### Minimum direct gaps computed for crystals that contain potassium

This file covers 9 crystals that contain potassium. Their minimum direct gaps are results of calculations with PBEsol in PySCF, not measured values. Structural relaxation was carried out separately, with PBE, before the properties were computed. The mean atomic mass is not a calculated result. It follows directly from the chemical formula.

```
crystal                   minimum direct gap (eV)  mean atomic mass (u)
K2AgBi (Cmcm)                               0.919                  98.8
KSbSe2 (P2/c)                               1.143                  79.7
K3ScI6 (Fm-3m)                              2.267                  92.4
KTaO3 (cubic perovskite)                    2.759                  53.6
K3LuI6 (Fm-3m)                              3.043                 105.4
KNbO3 (R3m)                                 3.299                  36.0
KBrO3 (R3m)                                 3.733                  33.4
K5BrCl4 (R-3m)                              4.294                  41.7
KF (rock salt)                              5.894                  29.0
```

Across the table, the minimum direct gap mostly falls as the mean atomic mass rises, though not in every case. K3LuI6 and KSbSe2 run against the tendency: with a mean atomic mass of 105.4 u against 79.7 u, K3LuI6 has the higher mean atomic mass, whereas its minimum direct gap, 3.043 eV against 1.143 eV, is larger.